Computed effective electron mass and formation energy for crystals that contain gallium

All values in the table were calculated with r2SCAN+rVV10 in the unnamed code and give the effective electron mass and formation energy of 17 crystals that contain gallium.

\begin{tabular}{lrrr}
\hline
crystal & structure & electron mass (mₑ) & formation energy (eV/atom) \\
\hline
AlGa5As6 & R3 & 0.092 & -0.4556 \\
GaIn3Te2Se2 & P3m1 & 0.116 & -0.4918 \\
YGaP2 & P3m1 & 0.124 & -0.7162 \\
Ga3InTeSe3 & P3m1 & 0.132 & -0.5752 \\
Ga3InSe4 & P3m1 & 0.133 & -0.6524 \\
AlGa3In2N6 & P3m1 & 0.145 & -0.5991 \\
YGaInN3 & P3m1 & 0.167 & -0.6836 \\
Ga3SeS2 & C2/m & 0.197 & -0.7711 \\
AlGaAg2S4 & Ama2 & 0.230 & -0.7160 \\
MgZnAl2Ga2O8 & Imm2 & 0.325 & -2.6823 \\
Y2ScGaN4 & R3m & 0.327 & -1.5597 \\
Sc4GaN5 & C2/m & 0.329 & -1.8328 \\
AlGaBi2O6 & R3 & 0.452 & -2.0311 \\
Li12Ga4SO11 & Amm2 & 0.529 & -1.8740 \\
GaB2N3 & Fmm2 & 0.553 & -0.9432 \\
Ga2Ge2O5 & P-3m1 & 0.834 & -1.2682 \\
LaScGa2O6 & I-42m & 1.489 & -2.8872 \\
\hline
\end{tabular}

The crystals with a higher formation energy mostly have a smaller effective electron mass. Against this tendency, GaB2N3 has a higher formation energy than MgZnAl2Ga2O8 (-0.9432 eV/atom and -2.6823 eV/atom) and still a larger effective electron mass (0.553 mₑ and 0.325 mₑ). Likewise, AlGa3In2N6 has a higher formation energy than YGaP2 (-0.5991 eV/atom vs. -0.7162 eV/atom) but a larger effective electron mass (0.145 mₑ vs. 0.124 mₑ). LaScGa2O6 has the largest effective electron mass in the table (1.489 mₑ), and AlGa5As6 has the smallest effective electron mass (0.092 mₑ). The 5 crystals that contain oxygen have a mean effective electron mass of 0.726 mₑ, the others one of 0.212 mₑ.